Electron affinity and ionisation energy of films that contain rhodium

Table entries give the electron affinity and ionisation energy for 9 films that contain rhodium. These values come from PBEsol calculations carried out in GPAW 26.7.0.

```
crystal,crystal structure,film,electron affinity (eV),ionisation energy (eV)
Rh4SbAs3Te4(001),–,"12 Å, Sb at the surface",4.631,4.825
Ti2Rh2AsP(110),–,"8 Å, P at the surface",3.942,4.027
RhAsTe(001),–,"12 Å, As at the surface",4.697,4.805
RhPSe(001),P2_13,11.6 Å,4.926,5.044
Rh4As3PTe4(001),–,"12 Å, P at the surface",4.752,4.820
Rh4BiAs3Te4(001),–,"12 Å, Bi at the surface",4.421,4.516
Rh2O3(0001),R-3c,6.9 Å,4.611,4.884
TiRhAs(110),–,"8 Å, As at the surface",4.093,4.223
LaRhO3(001),Pnma,5.4 Å,4.203,4.340
```

The ionisation energy ranges from 4.027 eV for Ti2Rh2AsP(110) to 5.044 eV for RhPSe(001). The table shows a tendency for the electron affinity to grow as the ionisation energy grows. Rh2O3(0001) and RhAsTe(001) run against this tendency. Rh2O3(0001) has the higher ionisation energy (4.884 eV against 4.805 eV), yet its electron affinity is smaller (4.611 eV against 4.697 eV).